## Calculation results for crystals of space group I4/mmm, effective electron mass and band gap

Calculations with PBEsol in Quantum ESPRESSO 7.5 gave the effective electron mass and band gap of 13 crystals of space group I4/mmm. These values are collected in the table. The column of mean atomic mass is not output of the calculations. It is taken from the formula.

<table>
<tr><th>crystal</th><th>mean atomic mass (u)</th><th>electron mass (mₑ)</th><th>band gap (eV)</th></tr>
<tr><td>Ca4Sb2O</td><td>59.98</td><td>0.20</td><td>0.826</td></tr>
<tr><td>Ag3BrCl2</td><td>79.07</td><td>0.23</td><td>0.435</td></tr>
<tr><td>K2Na2I2O</td><td>56.28</td><td>0.31</td><td>1.420</td></tr>
<tr><td>Ag3Cl2F</td><td>68.92</td><td>0.31</td><td>0.464</td></tr>
<tr><td>K2SrSb2O7</td><td>43.44</td><td>0.34</td><td>0.521</td></tr>
<tr><td>Cs3Rb2I3Br2</td><td>111.02</td><td>0.35</td><td>3.681</td></tr>
<tr><td>Ca2SnO4</td><td>37.55</td><td>0.37</td><td>2.934</td></tr>
<tr><td>Ca2GeO4</td><td>30.97</td><td>0.44</td><td>3.252</td></tr>
<tr><td>Sr5Se4O</td><td>77.00</td><td>0.44</td><td>1.747</td></tr>
<tr><td>CsLi2CuO2</td><td>40.39</td><td>0.51</td><td>2.211</td></tr>
<tr><td>Sr4Ti3O10</td><td>38.47</td><td>0.60</td><td>1.853</td></tr>
<tr><td>Li2CN2</td><td>10.78</td><td>0.74</td><td>3.644</td></tr>
<tr><td>Li3PO4</td><td>14.47</td><td>1.04</td><td>2.594</td></tr>
</table>

In most pairs of crystals, the one with the higher mean atomic mass has the smaller effective electron mass. Check Cs3Rb2I3Br2 and Ca4Sb2O for yourself. Cs3Rb2I3Br2 has the higher mean atomic mass (111.02 u, against 59.98 u for Ca4Sb2O), yet its effective electron mass (0.35 mₑ) is larger than that of Ca4Sb2O (0.20 mₑ). The tendency fails for Sr5Se4O and K2SrSb2O7 too. With 77.00 u against 43.44 u, Sr5Se4O has the higher mean atomic mass. Its effective electron mass, 0.44 mₑ, is larger than the 0.34 mₑ found for K2SrSb2O7.